# Calculated density, mean nearest-neighbour distance and formation energy of crystals that contain carbon

These are calculated values, not measured ones: density, mean nearest-neighbour distance and formation energy for 9 crystals that contain carbon, computed with r2SCAN using VASP 6.6.1. The mean atomic mass is not a calculated result. It follows directly from the chemical formula.

```
crystal             mean atomic mass (u)  density (g/cm³)  mean nearest-neighbour distance (Å)  formation energy (eV/atom)
Cd4CBr4 (I4/mmm)                   86.81            6.571                               2.6709                       −0.28
Si8SnC (R3m)                       35.54            3.038                               2.2485                        0.30
Si12GeSnC10 (Amm2)                 27.02            3.787                               1.9436                       −0.02
ZrTa2C3 (P2_1/m)                   81.53           11.567                               2.2467                       −0.88
Li2CO3 (P6_3/mcm)                  12.31            2.555                               1.5696                       −2.03
Si3C (P-4m2)                       24.07            2.721                               2.0611                        0.23
SnC (wurtzite)                     65.36            6.721                               2.1866                        0.69
Nb6CN2 (P-31m)                     66.38            8.079                               2.1693                       −0.94
TaNbVCN2 (Amm2)                    60.80            9.288                               2.0695                       −0.94
```

There is a tendency for the mean nearest-neighbour distance to be larger where the mean atomic mass is higher. An exception to this is Nb6CN2 compared with Si8SnC. Its mean atomic mass is higher (66.38 u against 35.54 u), and still its mean nearest-neighbour distance (2.1693 Å) is smaller than that of Si8SnC (2.2485 Å).